Values of surface energy and mean nearest-neighbour distance for films that contain hafnium

Listed below are 9 films that contain hafnium with their surface energy and mean nearest-neighbour distance. All values were computed with PET-OMAD-S using UPET 0.3.1.

<table>
<tr><th>crystal</th><th>crystal structure</th><th>film</th><th>surface energy (J/m²)</th><th>mean nearest-neighbour distance (Å)</th></tr>
<tr><td>HfB2(11-20)</td><td>P6/mmm</td><td>9.4 Å</td><td>3.4</td><td>2.00</td></tr>
<tr><td>ZrHfN2(100)</td><td>Pmmn</td><td>9.4 Å</td><td>2.5</td><td>2.16</td></tr>
<tr><td>CaHfPt2(010)</td><td>Amm2</td><td>5.1 Å</td><td>1.4</td><td>2.70</td></tr>
<tr><td>HfTiSi2(010)</td><td>Pmc2_1</td><td>15.4 Å</td><td>2.4</td><td>2.50</td></tr>
<tr><td>HfTiSi4(010)</td><td>Amm2</td><td>5.4 Å</td><td>2.1</td><td>2.50</td></tr>
<tr><td>HfTaB2(110)</td><td>P4/mmm</td><td>7.0 Å</td><td>2.1</td><td>2.30</td></tr>
<tr><td>HfMoN2(11-20)</td><td>P-6m2</td><td>6.0 Å</td><td>1.8</td><td>2.09</td></tr>
<tr><td>ZrHfO4(100)</td><td>I-4m2</td><td>8.0 Å</td><td>1.0</td><td>1.98</td></tr>
<tr><td>HfTaN2(11-20)</td><td>P-6m2</td><td>7.5 Å</td><td>2.5</td><td>2.11</td></tr>
</table>

Within this set, the mean nearest-neighbour distance gives no useful indication of the surface energy.